# Worked example: degree of spin polarisation near the Fermi level, mean nearest-neighbour distance and density of crystals of three elements

The table holds calculated degree of spin polarisation near the Fermi level, mean nearest-neighbour distance and density for 14 crystals of three elements. The method was PBEsol, and the program was the unnamed code. Note the mean atomic mass column. It is taken from the formula, not from the calculations.

```
crystal          structure  degree of spin polarisation (%)  mean atomic mass (u)  mean nearest-neighbour distance (Å)  density (g/cm³)
BaMnO3    cubic perovskite                             99.6                 48.05                               2.1009              6.8
LiDySe2               R-3m                             98.6                 81.85                               2.8000              6.1
CaCo2O6              P-31m                             93.8                 28.22                               1.8768              4.2
TmZrSb              I4/mmm                             76.1                127.30                               3.0511              8.5
CaCoO2              P4/mmm                             72.7                 32.75                               2.0140              4.9
FeCo2Pb            Heusler                             72.4                 95.23                               2.6033             11.6
FeCoB2              Pmn2_1                             68.2                 34.10                               1.9499              7.4
NiCu3Pt                R3m                             43.3                 88.88                               2.5068             12.2
MnCu2N2              P-3m1                             38.7                 42.01                               2.0188              7.4
CoNiGe2             P4/mmm                             34.8                 65.72                               2.5059              8.9
VMnO4                 Cmmm                             27.6                 28.31                               1.8813              5.0
SrVSb2              I4/mmm                             17.6                 95.52                               2.9119              6.2
CrFe3Si4                R3                              9.7                 41.48                               2.2621              6.3
TiMn2B6               R-3m                              0.0                 24.73                               1.8980              5.3
```

In this table, knowing the mean atomic mass does not tell us much about the degree of spin polarisation near the Fermi level. BaMnO3 has the highest degree of spin polarisation near the Fermi level in the table, 99.6 %. The lowest degree of spin polarisation near the Fermi level belongs to TiMn2B6, with 0.0 %. CaCo2O6 and VMnO4 have nearly the same mean atomic mass, 28.22 u and 28.31 u. Their degree of spin polarisation near the Fermi level differs clearly: 93.8 % against 27.6 %.